My calculations with PBEsol in SIESTA gave the density of states near the Fermi level and net spin moment per atom of the 12 films with (001) faces that contain copper shown in the table.

| crystal | crystal structure | film | DOS within 0.2 eV of the Fermi level (states/eV per atom) | net moment per atom (μB) |
|---|---|---|---|---|
| FeNiCuO3(001) | – | 13 Å, Cu at the surface | 0.625 | 1.1 |
| CoCuAg(001) | – | 11 Å, Ag at the surface | 0.826 | 0.5 |
| CoCu2(001) | – | 11 Å, Cu at the surface | 0.891 | 0.5 |
| CoCu(001) | P2/m | 6.1 Å | 0.999 | 0.8 |
| ZrTiCu(001) | – | 11 Å, Ti at the surface | 1.010 | 0.5 |
| CoCuRu(001) | – | 11 Å, Ru at the surface | 1.035 | 0.0 |
| Ni2Cu2Ru(001) | C2/m | 4.1 Å | 1.062 | 0.3 |
| Co2Cu(001) | P2/m | 12.1 Å | 1.090 | 1.1 |
| Co2Ni2CuPt(001) | – | 10 Å, Cu at the surface | 1.141 | 0.9 |
| Co2Ni2Cu(001) | Immm | 18.6 Å | 1.141 | 0.9 |
| CoNiCu(001) | – | 11 Å, Ni at the surface | 1.146 | 0.8 |
| Ni2CuPd(001) | – | 9 Å, Cu at the surface | 1.485 | 0.4 |

For these crystals, knowing the density of states near the Fermi level does not tell me much about the net spin moment per atom. I found the highest density of states near the Fermi level for Ni2CuPd(001), at 1.485 states/eV per atom, while the lowest belongs to FeNiCuO3(001), at 0.625 states/eV per atom.